### Crystals of space group Cm that contain carbon: mean nearest-neighbour distance and formation energy

Calculations with PBEsol in GPAW were carried out for 10 crystals of space group Cm that contain carbon. The table gives the resulting mean nearest-neighbour distance and formation energy. Unlike the other columns, the mean atomic mass is not obtained from the calculations but from the composition.

| crystal | mean nearest-neighbour distance (Å) | formation energy (eV/atom) | mean atomic mass (u) |
|---|---|---|---|
| Ge5SnC6 | 1.9898 | 0.473 | 46.2 |
| Ti3Ta4C7 | 2.1688 | -0.823 | 68.0 |
| Ge5C3 | 1.9020 | 0.595 | 49.9 |
| SiSn2C | 2.1848 | 0.344 | 69.4 |
| Si11Sn3C2 | 2.1810 | 0.331 | 43.1 |
| Si6GeSn3C2 | 2.1676 | 0.330 | 51.8 |
| Si3Ge3C2 | 1.9792 | 0.352 | 40.8 |
| Ta4NbMoC6 | 2.1945 | -0.549 | 82.1 |
| Ge2Sn3C | 2.3800 | 0.452 | 85.6 |
| Ge5C7 | 1.7690 | 0.977 | 37.3 |

The largest mean nearest-neighbour distance in the table belongs to Ge2Sn3C, at 2.3800 Å. The smallest belongs to Ge5C7, at 1.7690 Å. In most cases, a crystal with a higher mean atomic mass also has a larger mean nearest-neighbour distance. Comparing Ge5C3 with Si11Sn3C2 gives a counterexample. The mean atomic mass is higher for Ge5C3 (49.9 u against 43.1 u), while the mean nearest-neighbour distance is smaller (1.9020 Å against 2.1810 Å).